## Crystals that contain cobalt: Debye temperature, mean nearest-neighbour distance, Poisson's ratio and shear modulus

The table lists the Debye temperature, mean nearest-neighbour distance, Poisson's ratio and shear modulus of 6 crystals that contain cobalt, calculated with PET-OMat-S in UPET.

```
crystal             elastic Debye temperature (K)  mean nearest-neighbour distance (Å)  Poisson's ratio  shear modulus (GPa)
CoBi (NiAs type)                              243                                2.686           0.2819                 44.9
TiNb5Co8Ag2 (P2/m)                            336                                2.514           0.3648                 51.8
Ti4CoNiCu2 (P4mm)                             423                                2.543           0.3058                 60.8
HfCoPdSi2 (Cmme)                              381                                2.410           0.3169                 70.9
Zr3Co3SiGe2 (P-6)                             416                                2.543           0.2991                 72.5
YCoO3 (Pnma)                                  564                                2.002           0.2772                 86.0
```

The shear modulus and the mean nearest-neighbour distance largely move in opposite directions. Compare Zr3Co3SiGe2 with TiNb5Co8Ag2: Zr3Co3SiGe2 has the higher shear modulus (72.5 GPa versus 51.8 GPa) but the larger mean nearest-neighbour distance (2.543 Å versus 2.514 Å). YCoO3 shows the smallest mean nearest-neighbour distance, 2.002 Å, and CoBi the largest, 2.686 Å.